Basal-plane product of resistivity and mean free path, elastic constant C44 and c-axis Drude plasma energy for crystals of space group P6/mmm

For 7 crystals of space group P6/mmm I ran PBE calculations in VASP 6.6.1. The table shows the resulting basal-plane product of resistivity and mean free path, elastic constant C44 and c-axis Drude plasma energy.

```json
[
  {"crystal": "HgBi2", "basal-plane product of resistivity and mean free path (×10⁻¹⁶ Ω m²)": 12.3, "C44 (GPa)": 8, "c-axis Drude plasma energy (eV)": 8.101},
  {"crystal": "TlBi2", "basal-plane product of resistivity and mean free path (×10⁻¹⁶ Ω m²)": 12.8, "C44 (GPa)": 12, "c-axis Drude plasma energy (eV)": 8.224},
  {"crystal": "MgB2", "basal-plane product of resistivity and mean free path (×10⁻¹⁶ Ω m²)": 8.4, "C44 (GPa)": 72, "c-axis Drude plasma energy (eV)": 6.803},
  {"crystal": "TaB2", "basal-plane product of resistivity and mean free path (×10⁻¹⁶ Ω m²)": 5.9, "C44 (GPa)": 211, "c-axis Drude plasma energy (eV)": 9.277},
  {"crystal": "VB2", "basal-plane product of resistivity and mean free path (×10⁻¹⁶ Ω m²)": 7.8, "C44 (GPa)": 225, "c-axis Drude plasma energy (eV)": 6.529},
  {"crystal": "ZrB2", "basal-plane product of resistivity and mean free path (×10⁻¹⁶ Ω m²)": 22.4, "C44 (GPa)": 250, "c-axis Drude plasma energy (eV)": 4.237},
  {"crystal": "HfB2", "basal-plane product of resistivity and mean free path (×10⁻¹⁶ Ω m²)": 21.0, "C44 (GPa)": 261, "c-axis Drude plasma energy (eV)": 4.597}
]
```

The elastic constant C44 and the c-axis Drude plasma energy run against each other fairly well: a higher elastic constant C44 mostly means a lower c-axis Drude plasma energy, with some exceptions. It doesn't hold for every pair. For TaB2 I get an elastic constant C44 of 211 GPa and a c-axis Drude plasma energy of 9.277 eV, for HgBi2 an elastic constant C44 of 8 GPa and a c-axis Drude plasma energy of 8.101 eV, so TaB2 has the higher elastic constant C44 but its c-axis Drude plasma energy is higher.